Computed change in volume per atom, gap between filled and empty levels and maximum atomic spin moment, germanium-doped crystals that contain oxygen

Calculations with r2SCAN in VASP gave the change in volume per atom, gap between filled and empty levels and maximum atomic spin moment of the 9 germanium-doped crystals that contain oxygen in this table.

```
crystal    crystal structure                      defect  change in volume (%)  gap between filled and empty levels (eV)  max. spin moment of an atom (μB)
LaAlO3                  Cmcm  Ge-doped, cell of 30 atoms                 0.561                                       1.1                               0.3
Na3BiO4                 P2/c  Ge-doped, cell of 32 atoms                -2.607                                       1.0                               0.4
ScAl2BiO6                 R3  Ge-doped, cell of 40 atoms                -1.199                                       0.8                               0.3
Al2O3                   C2/m  Ge-doped, cell of 30 atoms                 2.990                                       0.6                               0.4
ScAl2GaO6                 R3  Ge-doped, cell of 40 atoms                 2.084                                       0.4                               0.3
Sr4As2O               I4/mmm  Ge-doped, cell of 35 atoms                 0.445                                       0.3                               0.3
CaTaAlO5                C2/c  Ge-doped, cell of 32 atoms                 0.710                                       0.0                               0.2
KPTeH2O3                  Cm  Ge-doped, cell of 32 atoms                 2.105                                       0.0                               0.2
Na3SbO4                P-43n  Ge-doped, cell of 32 atoms                -1.475                                       0.0                               0.2
```

Where the maximum atomic spin moment is larger, the gap between filled and empty levels tends to be larger as well. The tendency does not hold for Ge-doped Al2O3 against Ge-doped LaAlO3. With a maximum atomic spin moment of 0.4 μB against 0.3 μB, Ge-doped Al2O3 still has a gap between filled and empty levels of 0.6 eV, which is smaller than the 1.1 eV of Ge-doped LaAlO3.